## Data on bulk modulus, minimum optical phonon frequency, Young's modulus and density for crystals that contain silicon

Calculations with MACE-MPA-0 in MACE 0.3.16 give the bulk modulus, minimum optical phonon frequency, Young's modulus and density of 10 crystals that contain silicon, collected in the table.

```
crystal,structure,bulk modulus (GPa),min. optical phonon at Γ (cm⁻¹),Young's modulus (GPa),density (g/cm³)
Si5Ge7,Cm,81.21,81,122.3,4.1
SrHfSi3O9,P-6c2,103.08,78,134.0,4.2
Si3Ge3N8,C2,210.47,174,295.6,4.6
Si5Ge5Pb2,Pm,62.05,43,69.1,5.1
HfSi3PbO9,P-6c2,99.03,12,124.4,5.1
NiIrSi4,P4/mmm,170.14,107,111.8,6.9
Cd4SiSnO8,P2/m,139.10,-192,122.9,7.0
FeCo2Si,Heusler,232.76,210,222.5,7.6
VW2Si6,Immm,265.60,116,412.7,8.1
CoPtSi,P3m1,188.71,98,157.4,11.6
```

A higher bulk modulus mostly goes with a higher minimum optical phonon frequency. Compared with Si5Ge7, Cd4SiSnO8 has a higher bulk modulus, 139.10 GPa against 81.21 GPa, and nevertheless a lower minimum optical phonon frequency, −192 cm⁻¹ against 81 cm⁻¹. The highest minimum optical phonon frequency belongs to FeCo2Si (210 cm⁻¹), the lowest to Cd4SiSnO8 (−192 cm⁻¹). Negative entries in the phonon table denote imaginary frequencies, which indicate that the structure is not stable in this form.